For 10 films that contain bismuth I computed the work function and density of states near the Fermi level using r2SCAN as implemented in the unnamed plane-wave code. The values are collected below. The geometries come from an earlier relaxation with PBEsol.

```
crystal	crystal structure	film	work function (eV)	DOS within 0.2 eV of the Fermi level (states/eV per atom)
Ti3Nb3Bi2(10-10)	R32	8.7 Å	3.7	0.957
LaBi2(110)	Cmce	9.2 Å	3.5	0.785
SnBi(001)	Cmce	9.7 Å	4.1	0.505
CaMnBi2(100)	P4/nmm	4.5 Å	3.8	0.498
Nb10Bi6As9P5(010)	–	8 Å, Bi at the surface	4.3	0.459
Ni3Sn2Bi2(110)	C2/m	11.6 Å	4.4	0.437
Ni4BiAs3(100)	Imm2	5.5 Å	4.6	0.435
NiBiP(100)	Pca2_1	9.0 Å	4.2	0.425
PtBi2(001)	Pa-3	6.7 Å	4.3	0.276
In5Bi2P3(100)	I-4m2	6.6 Å	4.5	0.134
```

Ti3Nb3Bi2(10-10) has the highest density of states near the Fermi level in the table, 0.957 states/eV per atom, and In5Bi2P3(100) the lowest, 0.134 states/eV per atom. Crystals with a higher density of states near the Fermi level mostly have a smaller work function, though not without exceptions. An exception I find is Ni3Sn2Bi2(110), whose density of states near the Fermi level (0.437 states/eV per atom) is higher than that of NiBiP(100) (0.425 states/eV per atom) while its work function (4.4 eV) is larger than that of NiBiP(100) (4.2 eV). Mean density of states near the Fermi level: 0.339 states/eV per atom over the 3 crystals that contain phosphorus, 0.556 states/eV per atom over the rest.